Values of maximum zone-centre phonon frequency without LO shift, formation energy and bulk modulus obtained for crystals that contain aluminium

For 7 crystals that contain aluminium, the maximum zone-centre phonon frequency without LO shift, formation energy and bulk modulus were calculated with PBEsol using VASP 6.6.1, and the results are given in the following table.

```
crystal      structure  max. phonon at Γ, no LO shift (cm⁻¹)  formation energy (eV/atom)  bulk modulus (GPa)
AlBP2              R3m                                   706                       -0.20              107.97
AlIn4Sb3As2         Cm                                   330                       -0.13               49.33
ScAl5N6             R3                                   742                       -1.53              186.34
Al2GaSbP2           Cm                                   434                       -0.33               72.44
Al3NiIrRu         P3m1                                   353                       -0.78              211.95
Al4Sb3As           R3m                                   353                       -0.16               56.88
Al2In3SbP4          Cm                                   415                       -0.26               66.78
```

On the whole, where the formation energy was higher, the bulk modulus was lower. One exception was AlBP2, whose formation energy of -0.20 eV/atom was higher than the -0.33 eV/atom of Al2GaSbP2, while its bulk modulus, 107.97 GPa, was higher than that of Al2GaSbP2, 72.44 GPa. The highest formation energy in the table was that of AlIn4Sb3As2 (-0.13 eV/atom), and the lowest was that of ScAl5N6 (-1.53 eV/atom). For the 4 crystals in the table that contain antimony, the formation energy averaged -0.22 eV/atom. The remaining crystals averaged -0.84 eV/atom.

Not all of these crystals were necessarily accessible in practice. The calculations did not address this, and some structures were purely hypothetical.